Computed substitution energy and distance to the site's neighbours for point defects in crystals that contain magnesium

This table lists 10 point defects in crystals that contain magnesium. For each one it gives the substitution energy and distance to the site's neighbours. All values were calculated with PET-OMAD-S in UPET 0.3.1.

```
crystal   crystal structure                                                                defect  substitution energy (eV)  mean distance to neighbours (Å)
CaMg3                 Fm-3m                                            Zn-doped, cell of 32 atoms                      0.25                             3.10
MgZn2              P6_3/mmc                                            Cd-doped, cell of 36 atoms                      0.34                             3.05
LaMg2           cubic Laves                                            Ag-doped, cell of 24 atoms                     -0.46                             2.97
Mg2Pt          antifluorite                                            Sn-doped, cell of 24 atoms                     -0.26                             2.67
BaMg2P2               P-3m1                                            Ag-doped, cell of 30 atoms                      1.47                             2.67
MgAlAu2            P6_3/mmc                                            Zn-doped, cell of 32 atoms                      0.40                             2.65
MgSnAs2                 R3m                                            Cu-doped, cell of 28 atoms                      1.38                             2.36
Mg2ZnO3               P-3m1  Sn-doped, +1.2% biaxial strain in the (0001) plane, cell of 24 atoms                      5.89                             2.29
Mg3Zn2O5               C2/m                                            Al-doped, cell of 30 atoms                     -1.81                             1.98
MgZnO2                 P3m1                                            Al-doped, cell of 36 atoms                     -2.57                             1.81
```

Compare the distance to the site's neighbours with the substitution energy. There's no clear pattern in this table. Which crystal has the largest distance to the site's neighbours? That's Zn-doped CaMg3, at 3.10 Å. The smallest belongs to Al-doped MgZnO2, at 1.81 Å.

These are neutral defects. Any atom added or removed comes from or goes to the pure element.